**Computed longitudinal speed of sound and minimum direct gap of selected crystals that contain zinc**

The longitudinal speed of sound and minimum direct gap of 8 crystals that contain zinc were computed with VASP 6.6.1, using PBEsol, and are shown in the following table.

```
crystal        structure  longitudinal speed of sound (km/s)  minimum direct gap (eV)
Zn4SiGeO8            I-4                                6.08                    2.389
Na2ZnSnO4           C2/m                                5.94                    1.685
MgZn3Te2Se2         P3m1                                3.93                    0.395
MgZnCd2Se4          Amm2                                3.92                    0.969
ZnAlAsSe             R3m                                5.02                    1.327
ZnS          zinc blende                                5.44                    2.087
Zn3BeTe4           P-43m                                3.99                    1.771
Ca3ZnO4             Cmmm                                6.98                    2.960
```

The longitudinal speed of sound ranges from 3.92 km/s for MgZnCd2Se4 to 6.98 km/s for Ca3ZnO4. As a rule, the longitudinal speed of sound is higher where the minimum direct gap is larger, though the rule is not strict.

The tendency does not hold for MgZnCd2Se4 and MgZn3Te2Se2. With 0.969 eV against 0.395 eV, MgZnCd2Se4 has the larger minimum direct gap, but with 3.92 km/s against 3.93 km/s, its longitudinal speed of sound is lower. The mean longitudinal speed of sound is 6.33 km/s for the 3 crystals that contain oxygen and 4.46 km/s for all others.